# Crystals of space group P-6m2: densities of states near the Fermi level

The rows hold 10 crystals of space group P-6m2. Their densities of states near the Fermi level are calculated values, obtained with PBEsol in ABINIT. The mean atomic mass was not computed. It is read off the chemical formula.

| crystal | DOS within 0.2 eV of the Fermi level (states/eV per atom) | mean atomic mass (u) |
|---|---|---|
| Ir3Ru7 | 0.843 | 128.42 |
| Rh3Ru7 | 0.980 | 101.62 |
| RhMo3 | 0.994 | 97.69 |
| TaInS2 | 0.315 | 89.97 |
| TiTa3N4 | 0.451 | 80.84 |
| Mo2AsP | 0.427 | 74.45 |
| Ti4AlInN2 | 0.482 | 45.16 |
| NbAlC2 | 0.119 | 35.98 |
| Li2NbAgO4 | 0.188 | 34.83 |
| VMnC2 | 0.329 | 32.48 |

Where the mean atomic mass is higher, the density of states near the Fermi level is mostly higher too. TaInS2 breaks the tendency. With 89.97 u, its mean atomic mass is higher than the 45.16 u of Ti4AlInN2. Its density of states near the Fermi level of 0.315 states/eV per atom is lower than the 0.482 states/eV per atom of Ti4AlInN2. The highest density of states near the Fermi level belongs to RhMo3 (0.994 states/eV per atom), and the lowest density of states near the Fermi level to NbAlC2 (0.119 states/eV per atom).